Exercise: comparing volume per atom and density across crystals that contain oxygen

We start from a table of 6 crystals that contain oxygen. The columns give the volume per atom and density, which were obtained from AM05 calculations run in Quantum ESPRESSO.

| crystal | structure | volume per atom (Å³) | density (g/cm³) |
|---|---|---|---|
| Lu2SO2 | P-3m1 | 14.701 | 9.35 |
| HfO2 | I4_1/amd | 13.979 | 8.33 |
| ReO3 | ReO3 type | 13.251 | 7.34 |
| YTaO4 | I-4m2 | 14.664 | 6.30 |
| Zn2CdO3 | I-4m2 | 13.206 | 6.10 |
| TiSnO4 | Cmmm | 11.330 | 5.63 |

In most rows, the density is higher when the volume per atom is larger. This is a tendency rather than a strict rule. An exception appears with YTaO4 and HfO2. Although YTaO4 has the larger volume per atom (14.664 Å³ against 13.979 Å³), its density of 6.30 g/cm³ is lower than the 8.33 g/cm³ of HfO2. We use the relation density = mean atomic mass / volume per atom. For masses in u and volumes in Å³, a factor of 1.6605 converts the result to g/cm³. Lu2SO2 and YTaO4 are close in volume per atom (14.701 Å³ and 14.664 Å³) and still differ clearly in density (9.35 g/cm³ and 6.30 g/cm³).